### Computed formation energy, density and mean nearest-neighbour distance of selected crystals of space group P6_3/mmc

The table below lists the formation energy, density and mean nearest-neighbour distance of 7 crystals of space group P6_3/mmc, calculated with PBE in VASP 6.6.1.

```json
[
  {"crystal": "YTiO3", "formation energy (eV/atom)": -3.221, "density (g/cm³)": 4.8, "mean nearest-neighbour distance (Å)": 2.057},
  {"crystal": "NaNbO2", "formation energy (eV/atom)": -2.256, "density (g/cm³)": 5.4, "mean nearest-neighbour distance (Å)": 2.218},
  {"crystal": "Ni2Si", "formation energy (eV/atom)": -0.505, "density (g/cm³)": 7.3, "mean nearest-neighbour distance (Å)": 2.337},
  {"crystal": "PdPtSi", "formation energy (eV/atom)": -0.398, "density (g/cm³)": 12.5, "mean nearest-neighbour distance (Å)": 2.544},
  {"crystal": "Pd2Ge", "formation energy (eV/atom)": -0.389, "density (g/cm³)": 10.3, "mean nearest-neighbour distance (Å)": 2.612},
  {"crystal": "CdTe", "formation energy (eV/atom)": -0.312, "density (g/cm³)": 5.7, "mean nearest-neighbour distance (Å)": 2.850},
  {"crystal": "Sc3Al", "formation energy (eV/atom)": -0.266, "density (g/cm³)": 3.1, "mean nearest-neighbour distance (Å)": 3.065}
]
```

Of the crystals in the table, Sc3Al has the largest mean nearest-neighbour distance (3.065 Å) and YTiO3 the smallest mean nearest-neighbour distance (2.057 Å). Ranking the crystals by mean nearest-neighbour distance gives precisely the same order as ranking them by formation energy.